# Calculated minimum direct gaps of crystals of space group Pm that contain nitrogen

Below you will find 10 crystals of space group Pm that contain nitrogen, together with their minimum direct gaps. These numbers were calculated using the unnamed plane-wave code and HSE06. The crystal structures used here had already been relaxed with PBEsol, which is a different method. Bear in mind that the mean atomic mass needs no calculation of this kind, since it comes straight from the formula.

```
crystal     mean atomic mass (u)  minimum direct gap (eV)
Al5B3N8                     17.5                    5.157
Sc3Al5N8                    23.9                    4.704
V3Al3N8                     24.7                    1.627
HfSi4GeN8                   34.0                    4.181
ZrHfSi4N8                   35.3                    3.381
Sc4GaInN6                   37.4                    2.217
YSc4InN6                    39.0                    1.560
Ag2SeC2SN2                  47.4                    3.488
Ta3Al3N8                    52.6                    2.998
AlIn3N4                     53.4                    1.447
```

As a rule, crystals with a higher mean atomic mass have a smaller minimum direct gap, though there are exceptions. Not every pair follows this. The minimum direct gap of Ag2SeC2SN2 (3.488 eV) is larger than that of V3Al3N8 (1.627 eV), even though Ag2SeC2SN2 has a higher mean atomic mass, 47.4 u against 24.7 u.

A calculation like this says nothing about whether all of these crystals can be made. Some exist only on paper.